# Crystals of space group I-42d that contain nitrogen and their band gap and mean nearest-neighbour distance

I ran PBE calculations in GPAW for 10 crystals of space group I-42d that contain nitrogen. The table gives their band gap and mean nearest-neighbour distance. The mean atomic mass is not a result of the calculations. It follows from the formula.

| crystal | band gap (eV) | mean atomic mass (u) | mean nearest-neighbour distance (Å) |
|---|---|---|---|
| MgHfN2 | 2.50 | 57.7 | 2.088 |
| Ge2SnN4 | 0.81 | 45.7 | 1.904 |
| TiSi2N4 | 2.09 | 22.9 | 1.791 |
| Si2GeN4 | 3.02 | 26.4 | 1.774 |
| LiPN2 | 3.81 | 16.5 | 1.770 |
| Si2PbN4 | 0.84 | 45.6 | 1.817 |
| AgPN2 | 1.87 | 41.7 | 1.847 |
| MgSiN2 | 3.47 | 20.1 | 1.854 |
| SiGeN2 | 0.00 | 32.2 | 1.918 |
| BeSiN2 | 3.54 | 16.3 | 1.766 |

For mean nearest-neighbour distance, MgHfN2 is at the top with 2.088 Å. BeSiN2 is at the bottom with 1.766 Å. Crystals with a higher mean atomic mass mostly have a larger mean nearest-neighbour distance as well. It is a tendency, not a strict rule. Compare Si2GeN4 with MgSiN2. Si2GeN4 has the higher mean atomic mass of the two, 26.4 u against 20.1 u. Its mean nearest-neighbour distance is still smaller, 1.774 Å against 1.854 Å.